What follows is a table of 10 crystals that contain zirconium together with their formation energies. The values are not measured but calculated, using PBEsol as implemented in GPAW 26.7.0. Unlike the other columns, the mean atomic mass requires no calculation of this kind, since it is fixed by the formula alone.

```
crystal            formation energy (eV/atom)  mean atomic mass (u)
Zr2Ti3 (R-3m)                          0.1236                 65.21
ZrSi5Ge6 (P3m1)                        0.1168                 55.62
MgZrHf2 (Pmm2)                         0.0797                118.13
Zr2InNi2 (P4/mbm)                     -0.5645                 82.93
ZrAu2 (I4/mmm)                        -0.6492                161.72
ZrCoNi5Si6 (Cmm2)                     -0.6584                 47.09
ZrTi2CN2 (I4mm)                       -1.5770                 37.83
ZrGeO4 (P4/mmm)                       -2.2036                 37.98
Sr2ZrSnO6 (Amm2)                      -2.8362                 48.12
BaZrAl2O6 (Imm2)                      -3.0040                 37.85
```

The formation energy and the mean atomic mass tend to go together: where the formation energy is higher, the mean atomic mass is mostly higher as well. The tendency does not hold everywhere. Compared with ZrAu2, Zr2Ti3 has the higher formation energy (0.1236 eV/atom against -0.6492 eV/atom) but a mean atomic mass that is lower, 65.21 u against 161.72 u.

A calculation of this kind cannot decide whether a crystal can be made, and some of the crystals here exist only on paper.